Computed density, maximum zone-centre phonon frequency without LO shift and formation energy for crystals of space group P-6m2

The table below lists the density, maximum zone-centre phonon frequency without LO shift and formation energy of 11 crystals of space group P-6m2, all of which were calculated with PET-MAD-S 1.6+D3(BJ) in UPET.

| crystal | density (g/cm³) | max. phonon at Γ, no LO shift (cm⁻¹) | formation energy (eV/atom) |
|---|---|---|---|
| WSeS | 8.48 | 425.81 | -0.808 |
| WMoSe4 | 7.94 | 354.60 | -0.690 |
| InSe | 5.50 | 233.27 | -0.670 |
| Lu2BeP2S | 5.48 | 918.80 | -1.211 |
| Ga2TeSe | 5.26 | 304.23 | -0.537 |
| Y4As2Te3 | 5.15 | 225.77 | -1.179 |
| Y5AlAs6 | 4.43 | 256.70 | -1.309 |
| MgZnNF | 4.35 | 460.23 | -1.483 |
| MgZnAsF | 4.16 | 354.71 | -1.425 |
| MgZnPF | 3.43 | 404.20 | -1.499 |
| Y5AlP6 | 3.43 | 383.41 | -1.348 |

The formation energy of Ga2TeSe, -0.537 eV/atom, is the highest in the set, whereas that of MgZnPF, -1.499 eV/atom, is the lowest. On the whole, the formation energy is higher where the density is higher, even if not every pair of crystals follows this pattern. An exception to the trend appears when WSeS is compared with Ga2TeSe. The density of WSeS, 8.48 g/cm³, is higher than that of Ga2TeSe, 5.26 g/cm³, and still its formation energy is lower, -0.808 eV/atom against -0.537 eV/atom.